# Computed minimum direct gap, mean nearest-neighbour distance and effective hole mass for a set of crystals that contain scandium

This entry collects minimum direct gap, mean nearest-neighbour distance and effective hole mass for 15 crystals that contain scandium. The values come from PBEsol calculations carried out in VASP 6.6.1.

```
crystal    structure  minimum direct gap (eV)  mean nearest-neighbour distance (Å)  hole mass (mₑ)
KSc2AgTe4       P2/m                      0.4                                2.948           0.237
Sc2CdSe4      spinel                      0.3                                2.634           0.253
YSc2AlN4       I-4m2                      0.3                                2.175           0.317
Y2Sc5InN8       C222                      0.4                                2.245           0.362
YScIn2N4         R3m                      1.4                                2.310           0.413
YSc4Al2N7         Cm                      1.0                                2.119           0.437
Y2Sc2InN5         Cm                      1.4                                2.266           0.463
Sc4AsN3           Cm                      1.4                                2.153           0.946
Sc2Sn2O7       Fd-3m                      2.8                                2.080           1.014
ScAlO3           R-3                      4.6                                1.957           1.067
BaSc2ZrO6      I-42m                      3.0                                2.140           1.103
ScAlAsP           Cc                      1.4                                2.439           1.140
YScGa2O6       P-3m1                      3.0                                1.981           1.141
MgSc2SnO6       Imm2                      1.5                                2.015           1.169
Sc2TaNbO8       Immm                      2.3                                1.992           2.090
```

Crystals with a larger mean nearest-neighbour distance generally have a smaller minimum direct gap, though not without exception. ScAlAsP does not follow this pattern: its mean nearest-neighbour distance is larger than that of YSc2AlN4 (2.439 Å against 2.175 Å), yet its minimum direct gap is larger (1.4 eV against 0.3 eV). Another exception is BaSc2ZrO6, whose mean nearest-neighbour distance of 2.140 Å is larger than the 2.015 Å of MgSc2SnO6, while its minimum direct gap of 3.0 eV is nonetheless larger than that of MgSc2SnO6, which is 1.5 eV.